For 15 crystals that contain nickel, the mean nearest-neighbour distance, elastic constant C44 and bulk modulus were calculated with PET-OMat-S using UPET, and the results are collected in the following table. Unlike the other columns, the mean atomic mass does not come from the calculations. It is fixed by the formula of each crystal.

\begin{tabular}{lrrrrr}
\hline
crystal & structure & mean atomic mass (u) & mean nearest-neighbour distance (Å) & C44 (GPa) & bulk modulus (GPa) \\
\hline
Cs4Ni3HgF12 & R-3m & 56.8 & 2.27 & 13.06 & 43.1 \\
NiAuS2 & R-3m & 79.9 & 2.30 & 15.03 & 86.4 \\
Ni3Pt3Si2Ge & I-4m2 & 98.9 & 2.40 & 51.63 & 173.3 \\
MnFe4Ni2 & R-3m & 56.5 & 2.42 & 43.63 & 149.6 \\
Mn2NiSeS2 & P3m1 & 51.9 & 2.44 & 41.78 & 58.4 \\
AlNi2Cu2 & R-3m & 54.3 & 2.49 & 58.06 & 149.3 \\
CoNiPd2Ge2 & P-6m2 & 79.3 & 2.49 & 49.95 & 169.6 \\
Ni3Pd & P-6m2 & 70.6 & 2.50 & 47.42 & 188.6 \\
InNi4 & P-6m2 & 69.9 & 2.52 & 57.88 & 144.3 \\
BaCoNiAs2 & I-4m2 & 81.0 & 2.57 & 35.19 & 63.8 \\
Na2CoNiAs2 & P-4m2 & 52.2 & 2.59 & 21.30 & 42.6 \\
Nb4Co4NiRu & P4/mmm & 76.7 & 2.61 & 64.20 & 188.4 \\
InNi3AgBi & P3m1 & 101.3 & 2.65 & 21.37 & 105.7 \\
NiHg2 & P4/mmm & 153.3 & 2.71 & 28.44 & 71.5 \\
LuAlNiRe & F-43m & 111.7 & 2.75 & 49.80 & 129.7 \\
\hline
\end{tabular}

The bulk modulus and the elastic constant C44 broadly rise together. Where the bulk modulus is higher, the elastic constant C44 is usually higher too. A counterexample is provided by Ni3Pd, whose bulk modulus of 188.6 GPa is higher than the 149.3 GPa of AlNi2Cu2, while its elastic constant C44 of 47.42 GPa is lower than that of AlNi2Cu2, which is 58.06 GPa. The bulk modulus ranges from 42.6 GPa for Na2CoNiAs2 to 188.6 GPa for Ni3Pd.